## Formation energy and mean nearest-neighbour distance for a set of crystals that contain platinum

In the table below, 14 crystals that contain platinum are listed together with their formation energy and mean nearest-neighbour distance, which were calculated with LAK using VASP. The mean atomic mass in the table is not a result of the calculations but follows from the formula.

| crystal | formation energy (eV/atom) | mean atomic mass (u) | mean nearest-neighbour distance (Å) |
|---|---|---|---|
| PtIr (R-3m) | 0.1033 | 193.65 | 2.7717 |
| PtSb (NiAs type) | -0.4021 | 158.42 | 2.8178 |
| CsPt2Te3 (R-3m) | -0.7802 | 150.98 | 2.8340 |
| PtRu (WC type) | 0.1150 | 148.07 | 2.7460 |
| CuPt (R-3m) | -0.2204 | 129.31 | 2.6914 |
| CsPt2Se3 (R-3m) | -0.8288 | 126.66 | 2.6871 |
| TiPtGe (half-Heusler) | -0.9615 | 105.19 | 2.5983 |
| SrPtGe3 (I4mm) | -0.5721 | 100.12 | 2.6848 |
| PdPtSi2 (Pmc2_1) | -0.4601 | 89.42 | 2.4406 |
| AlCu2Pt (R-3m) | -0.1869 | 87.29 | 2.6158 |
| Al8Pt3Ru5 (Pm-3m) | -0.9847 | 81.65 | 2.5828 |
| SrPt2PbO6 (P-6m2) | -1.2932 | 78.10 | 2.1888 |
| Al4Ni3Pt (Cmmm) | -0.7017 | 59.89 | 2.5241 |
| Na2PtO6 (R-3) | -0.8067 | 37.45 | 1.7224 |

For most entries, a higher mean atomic mass is accompanied by a larger mean nearest-neighbour distance. This does not hold for PtIr and CsPt2Te3. The mean atomic mass of PtIr is higher (193.65 u against 150.98 u), but its mean nearest-neighbour distance is smaller (2.7717 Å against 2.8340 Å). The mean nearest-neighbour distance ranges from 1.7224 Å for Na2PtO6 to 2.8340 Å for CsPt2Te3.